Calculations with MACE-MPA-0 in MACE 0.3.16 gave the minimum optical phonon frequency, maximum zone-centre phonon frequency without LO shift and volume per atom shown here. The set covers 11 crystals with the half-Heusler structure. The column of mean atomic mass needs no calculation. The formula fixes it.

```
crystal	min. optical phonon at Γ (cm⁻¹)	mean atomic mass (u)	max. phonon at Γ, no LO shift (cm⁻¹)	volume per atom (Å³)
ZnAlC	52.6	34.79	224.4	12.18
YHF	173.7	36.30	852.3	13.70
NiPdSi	168.9	64.40	251.3	14.72
RuWSi	204.7	104.33	266.2	16.71
LiAlSi	308.6	20.67	346.6	17.22
NbCoSb	161.5	91.20	212.1	17.54
TaPtSi	151.5	134.71	236.1	17.62
ScRhS	78.7	59.98	174.6	18.14
NbRuSb	186.4	105.25	229.5	19.68
MgAgSb	112.7	84.64	149.6	23.76
CePdSn	93.0	121.75	131.9	25.87
```

A higher maximum zone-centre phonon frequency without LO shift usually goes with a smaller volume per atom in this table. Not all pairs follow the trend. LiAlSi has a higher maximum zone-centre phonon frequency without LO shift than ZnAlC (346.6 cm⁻¹ vs. 224.4 cm⁻¹). Its volume per atom is larger, though: 17.22 Å³ vs. 12.18 Å³.